Results for crystals of space group Fddd that contain silicon: mean nearest-neighbour distance, lattice parameter c and density of states near the Fermi level

The table lists 6 crystals of space group Fddd that contain silicon with their mean nearest-neighbour distance, lattice parameter c and density of states near the Fermi level, all calculated with AM05 in SIESTA.

\begin{tabular}{lrrr}
\hline
crystal & mean nearest-neighbour distance (Å) & c (Å) & DOS within 0.2 eV of the Fermi level (states/eV per atom) \\
\hline
Si2Ge & 2.611 & 9.259 & 0.4 \\
WSi2 & 2.580 & 8.911 & 0.3 \\
HfSi2 & 2.620 & 8.864 & 0.3 \\
NbSi2 & 2.548 & 8.673 & 0.3 \\
TiSi2 & 2.522 & 8.503 & 0.4 \\
VSi2 & 2.457 & 8.375 & 0.5 \\
\hline
\end{tabular}

As a tendency, the crystals with the larger lattice parameters c are also those with the larger mean nearest-neighbour distances, with some exceptions. One case against the tendency: Si2Ge has a lattice parameter c of 9.259 Å and HfSi2 one of 8.864 Å, but the mean nearest-neighbour distance of Si2Ge (2.611 Å) is smaller than that of HfSi2 (2.620 Å).